# A survey of Young's modulus, longitudinal speed of sound, formation energy and bulk modulus in crystals of space group Amm2 that contain oxygen

For 8 crystals of space group Amm2 that contain oxygen, the Young's modulus, longitudinal speed of sound, formation energy and bulk modulus were calculated with MACE-MPA-0, using MACE. The results are collected in the table that follows.

| crystal | Young's modulus (GPa) | longitudinal speed of sound (km/s) | formation energy (eV/atom) | bulk modulus (GPa) |
|---|---|---|---|---|
| Ba2Zr4SnPbO12 | 148 | 5.71 | -2.98 | 129.03 |
| Li8SnPbO8 | 103 | 5.53 | -1.85 | 73.41 |
| ZnCdSi4O10 | 184 | 7.63 | -2.31 | 167.75 |
| SnPbBiSbCl2O4 | 40 | 2.92 | -1.43 | 35.88 |
| MgCdS2O8 | 76 | 5.24 | -1.80 | 60.96 |
| ZnCdSn4O10 | 119 | 5.63 | -1.65 | 130.72 |
| Li8TiSnO8 | 108 | 6.74 | -2.24 | 81.01 |
| ZnCdGe4O10 | 136 | 6.08 | -1.61 | 136.32 |

Among these crystals, ZnCdSi4O10 has the highest longitudinal speed of sound, at 7.63 km/s, and SnPbBiSbCl2O4 the lowest, at 2.92 km/s. Broadly speaking, longitudinal speed of sound and Young's modulus increase together in this table. The tendency does not hold everywhere. For Li8TiSnO8, the longitudinal speed of sound is 6.74 km/s, above the 5.71 km/s of Ba2Zr4SnPbO12, but the Young's modulus of Li8TiSnO8, 108 GPa, is lower than that of Ba2Zr4SnPbO12, 148 GPa. Those 3 crystals that contain lead average 4.72 km/s in longitudinal speed of sound, while the remaining ones average 6.26 km/s. The longitudinal speed of sound decreases without interruption in the series ZnCdSi4O10 7.63 km/s, ZnCdGe4O10 6.08 km/s, ZnCdSn4O10 5.63 km/s, in which one element descends through its group.